**Films that contain oxygen: ionisation energy, minimum direct gap and electron affinity**

Calculations with HSE06@PBE, run in GPAW, supplied the ionisation energy, minimum direct gap and electron affinity of the 15 films that contain oxygen collected in the table below. The structures themselves were not optimized in this step but had already been relaxed with r2SCAN.

| crystal | crystal structure | film | ionisation energy (eV) | minimum direct gap (eV) | electron affinity (eV) |
|---|---|---|---|---|---|
| Ba2YNbO6(110) | Fm-3m | 9.0 Å | 6.5 | 3.850 | 2.66 |
| HfO2(010) | Pca2_1 | 10.0 Å | 8.2 | 5.424 | 2.89 |
| TaAlO4(001) | P2/c | 4.9 Å | 8.0 | 4.590 | 3.38 |
| Na2Be2O3(001) | P2_1/c | 4.9 Å | 6.0 | 4.598 | 1.53 |
| KClO3(11-20) | R3m | 8.6 Å | 7.5 | 7.018 | 0.81 |
| Bi2SeO2(101) | I4/mmm | 11.1 Å | 5.1 | 2.250 | 3.00 |
| YClO(100) | P4/nmm | 9.7 Å | 7.1 | 5.998 | 1.33 |
| SiO2(110) | rutile | 8.9 Å | 9.1 | 5.678 | 3.42 |
| La2O3(0001) | P-3m1 | 6.0 Å | 6.7 | 5.459 | 1.31 |
| ZnSn2O3(100) | C2/m | 8.9 Å | 5.5 | 2.934 | 2.75 |
| LuInO3(10-11) | R-3 | 9.2 Å | 6.4 | 3.400 | 3.09 |
| NaHO(010) | P2_1/m | 15.2 Å | 5.4 | 4.260 | 1.29 |
| YAsO4(001) | I4_1/a | 5.6 Å | 8.7 | 5.810 | 2.90 |
| ZrSiO4(110) | I4_1/amd | 7.0 Å | 9.0 | 6.192 | 2.83 |
| Al2O3(11-20) | R3m | 7.5 Å | 8.0 | 5.161 | 2.96 |

The highest ionisation energy in the table belongs to SiO2(110), at 9.1 eV, while Bi2SeO2(101) sits at the other end with 5.1 eV. As a rule, crystals with a higher ionisation energy here also have a larger minimum direct gap, though the pattern is not without exceptions.

HfO2(010) and YClO(100) go against the tendency: HfO2(010) has the higher ionisation energy of the two (8.2 eV against 7.1 eV), while its minimum direct gap is smaller (5.424 eV against 5.998 eV). Also at odds with the trend are SiO2(110) and KClO3(11-20). The ionisation energy of SiO2(110) is higher (9.1 eV against 7.5 eV for KClO3(11-20)), and yet KClO3(11-20) shows a minimum direct gap of 7.018 eV while that of SiO2(110) is 5.678 eV, so it is SiO2(110) whose minimum direct gap is smaller.